## Table of volume per atom and effective electron mass for crystals of space group Cm

Here are volume per atom and effective electron mass for 10 crystals of space group Cm. The calculations used PBEsol and were carried out in the unnamed plane-wave code. The mean atomic mass is derived from the formula, not from the calculations.

| crystal | mean atomic mass (u) | volume per atom (Å³) | electron mass (mₑ) |
|---|---|---|---|
| ZnCd2Te3 | 112.17 | 31.951 | 0.063 |
| Cd10Se9S | 93.34 | 27.758 | 0.053 |
| Al2GaInSe6 | 71.23 | 23.554 | 0.153 |
| Mg3HgTeS3 | 62.16 | 25.395 | 0.168 |
| WGeO5 | 48.07 | 11.606 | 1.397 |
| Y7AlN8 | 47.59 | 16.020 | 0.505 |
| LuScGa2O6 | 45.54 | 11.732 | 0.339 |
| MgZn3CdO5 | 41.28 | 12.531 | 0.148 |
| Ga2InBN4 | 40.14 | 10.770 | 0.194 |
| Ga3AlN4 | 36.52 | 11.146 | 0.205 |

The effective electron mass ranges from 0.053 mₑ for Cd10Se9S to 1.397 mₑ for WGeO5. Where the effective electron mass is larger, the volume per atom is usually smaller. Y7AlN8 and Ga2InBN4 run against this tendency. The effective electron mass of Y7AlN8 is larger, at 0.505 mₑ against 0.194 mₑ. Yet its volume per atom is larger, at 16.020 Å³ against 10.770 Å³. For the 3 crystals that contain oxygen, the effective electron mass averages 0.628 mₑ. For all others it averages 0.192 mₑ.